**Densities of states near the Fermi level for a set of crystals of space group P2/m**

Calculations with SIESTA at the WC level have now been completed for 6 crystals of space group P2/m, and the table gives their densities of states near the Fermi level. The crystal structures used here had been relaxed beforehand with r2SCAN. Unlike the other columns, the mean atomic mass comes from the formula and not from the calculations.

\begin{tabular}{lrr}
\hline
crystal & mean atomic mass (u) & DOS within 0.2 eV of the Fermi level (states/eV per atom) \\
\hline
Co2CuPdO4 & 44 & 0.3 \\
ReSnTe4 & 136 & 0.5 \\
Zr2HfTiN4 & 58 & 0.4 \\
MoSnTe4 & 121 & 0.7 \\
Co2CuPtO4 & 55 & 0.4 \\
WSnTe4 & 135 & 0.5 \\
\hline
\end{tabular}

For density of states near the Fermi level, the range runs from 0.3 states/eV per atom for Co2CuPdO4 up to 0.7 states/eV per atom for MoSnTe4. Where the mean atomic mass is higher, the density of states near the Fermi level is usually higher too. Against this trend, ReSnTe4 has a higher mean atomic mass than MoSnTe4 (136 u and 121 u), but its density of states near the Fermi level of 0.5 states/eV per atom is lower than the 0.7 states/eV per atom of MoSnTe4. Of the crystals listed, 3 contain tellurium. Their mean density of states near the Fermi level is 0.6 states/eV per atom, while the remaining ones average 0.4 states/eV per atom.